### Table of Fermi velocity and formation energy for crystals that contain antimony

For 7 crystals that contain antimony, the Fermi velocity and formation energy were calculated at the PBEsol level using GPAW. The results are collected in the following table. Note on the columns: the mean atomic mass is obtained from the formula, not from the calculations.

| crystal | structure | mean Fermi velocity (×10⁵ m/s) | formation energy (eV/atom) | mean atomic mass (u) |
|---|---|---|---|---|
| AlSbAsP | Pmm2 | 6.351 | -0.0545 | 64 |
| AgSbSe2 | R-3m | 5.045 | -0.1783 | 97 |
| VCdSb2 | R3m | 2.750 | 0.3906 | 102 |
| CuSbTe2 | P3m1 | 4.163 | 0.1272 | 110 |
| SnSb | zinc blende | 4.663 | 0.2495 | 120 |
| NiAuSnSb | P3m1 | 7.303 | -0.2488 | 124 |
| CdSnBiSb | R3m | 4.985 | 0.0586 | 140 |

At one end of the formation energy range stands VCdSb2 with 0.3906 eV/atom. At the other end stands NiAuSnSb with -0.2488 eV/atom. As a rule, though not without exception, a crystal with a higher formation energy has a lower Fermi velocity. The trend does not hold for every pair. AlSbAsP has the higher formation energy (-0.0545 eV/atom against -0.1783 eV/atom), yet its Fermi velocity is higher than that of AgSbSe2 (6.351 ×10⁵ m/s against 5.045 ×10⁵ m/s).